# Table of band gaps for crystals of space group P-4m2

Band gaps were calculated for 7 crystals of space group P-4m2 with SCAN in VASP and are collected below. Input structures: relaxed with PBE. The mean atomic mass column comes from the formula, not from the calculations.

| crystal | band gap (eV) | mean atomic mass (u) |
|---|---|---|
| ZrTiSe4 | 0.3 | 76 |
| BiSbO4 | 0.0 | 66 |
| ZrHf3O8 | 4.9 | 63 |
| Al2SbAs | 0.0 | 63 |
| ZrTiS4 | 0.5 | 45 |
| Si2GeC | 0.0 | 35 |
| ZrTiO4 | 2.7 | 34 |

Down the group, band gap falls at each step: ZrTiO4 2.7 eV, ZrTiS4 0.5 eV, ZrTiSe4 0.3 eV. No clear relation between mean atomic mass and band gap in this table. Mean band gap: 2.5 eV for the 3 crystals that contain oxygen, 0.2 eV for the others.